Calculated volume per atom, c-axis product of resistivity and mean free path, density and density of states near the Fermi level of crystals of two elements

The table lists the volume per atom, c-axis product of resistivity and mean free path, density and density of states near the Fermi level of 8 crystals of two elements, calculated with AM05 in SIESTA.

| crystal | structure | volume per atom (Å³) | c-axis product of resistivity and mean free path (×10⁻¹⁶ Ω m²) | density (g/cm³) | DOS within 0.2 eV of the Fermi level (states/eV per atom) |
|---|---|---|---|---|---|
| WN | WC type | 10.098 | 4.79 | 16.27 | 0.5 |
| MgAg | R-3m | 18.364 | 9.03 | 5.98 | 0.3 |
| AlCu | R-3m | 13.259 | 10.23 | 5.67 | 0.3 |
| AgBi2 | R-3m | 26.322 | 12.17 | 11.06 | 0.5 |
| CuPt | R-3m | 13.294 | 14.38 | 16.15 | 0.4 |
| Ta2C | CdI2 type | 13.534 | 20.16 | 15.29 | 0.2 |
| NbP | WC type | 15.574 | 30.48 | 6.60 | 0.3 |
| NbN | WC type | 10.676 | 70.07 | 8.31 | 0.1 |

The c-axis product of resistivity and mean free path is largest for NbN and smallest for WN, at 70.07 ×10⁻¹⁶ Ω m² and 4.79 ×10⁻¹⁶ Ω m². C-axis product of resistivity and mean free path and density of states near the Fermi level tend to run opposite ways: a larger c-axis product of resistivity and mean free path mostly means a lower density of states near the Fermi level. AgBi2 is an exception: its c-axis product of resistivity and mean free path is larger than that of MgAg (12.17 ×10⁻¹⁶ Ω m² against 9.03 ×10⁻¹⁶ Ω m²), yet its density of states near the Fermi level is higher (0.5 states/eV per atom against 0.3 states/eV per atom). CuPt is also an exception: its c-axis product of resistivity and mean free path is larger than that of AlCu (14.38 ×10⁻¹⁶ Ω m² against 10.23 ×10⁻¹⁶ Ω m²), yet its density of states near the Fermi level, 0.4 states/eV per atom, is higher than the 0.3 states/eV per atom of AlCu.